## Calculated effective electron mass, mean nearest-neighbour distance, effective hole mass and band gap across crystals of space group P1

For 9 crystals of space group P1, we calculated effective electron mass, mean nearest-neighbour distance, effective hole mass and band gap with PBEsol as implemented in VASP 6.6.1, and the results are collected below.

```
crystal        electron mass (mₑ)  mean nearest-neighbour distance (Å)  hole mass (mₑ)  band gap (eV)
LuYSiGeO7                    0.45                                 1.78             2.7          4.297
Rb2ZnCdH4I6O2                0.31                                 2.05             0.8          2.675
HfTi7O16                     1.57                                 1.89             1.5          2.409
Zn4SiGe3N8                   0.22                                 1.87             0.6          2.248
Sn4Se5S3                     0.20                                 2.47             0.4          1.214
GaIn3S6                      0.20                                 2.34             0.6          1.122
Zn2CdSe2S                    0.10                                 2.41             0.3          1.102
MgHgSi2S5O                   0.22                                 2.16             0.7          0.739
Zr3HfS8                      0.58                                 2.52             0.4          0.515
```

There is a clear tendency in the table for a larger effective hole mass to come with a smaller mean nearest-neighbour distance. Look at Rb2ZnCdH4I6O2 and Zn4SiGe3N8 to see that the rule is not strict: Rb2ZnCdH4I6O2 has a larger effective hole mass (0.8 mₑ against 0.6 mₑ), but a larger mean nearest-neighbour distance (2.05 Å against 1.87 Å). Looking at the mean nearest-neighbour distance, Zr3HfS8 sits at the top with 2.52 Å, while LuYSiGeO7 is at the bottom with 1.78 Å.